## Results for crystals of space group C222 that contain oxygen: minimum direct gap, lattice parameter b and lattice parameter c

The table lists the minimum direct gap, lattice parameter b and lattice parameter c of 7 crystals of space group C222 that contain oxygen. All values were calculated with PBE in CP2K 2026.2.

```json
[
  {"crystal": "ZrSi3O8", "minimum direct gap (eV)": 4.4, "b (Å)": 9.13, "c (Å)": 5.21},
  {"crystal": "ZrTi3O8", "minimum direct gap (eV)": 2.2, "b (Å)": 10.06, "c (Å)": 5.46},
  {"crystal": "Zr2HfSiO8", "minimum direct gap (eV)": 3.3, "b (Å)": 10.29, "c (Å)": 5.51},
  {"crystal": "Zr2HfGeO8", "minimum direct gap (eV)": 3.4, "b (Å)": 10.56, "c (Å)": 5.57},
  {"crystal": "Zr2HfTiO8", "minimum direct gap (eV)": 2.9, "b (Å)": 10.55, "c (Å)": 5.60},
  {"crystal": "Zr2HfSnO8", "minimum direct gap (eV)": 3.8, "b (Å)": 10.85, "c (Å)": 5.67},
  {"crystal": "Si2SnO6", "minimum direct gap (eV)": 3.2, "b (Å)": 9.58, "c (Å)": 5.90}
]
```

ZrSi3O8 has the largest minimum direct gap of the table, 4.4 eV. ZrTi3O8 has the smallest, 2.2 eV. Sorting the crystals by minimum direct gap does not put them in any clear order of lattice parameter c. The series Zr2HfSiO8 3.3 eV, Zr2HfGeO8 3.4 eV, Zr2HfSnO8 3.8 eV differs in one element only. That element moves down its group, and the minimum direct gap grows with each step.

The results do not establish that all of these crystals can be made. Several may exist only on paper.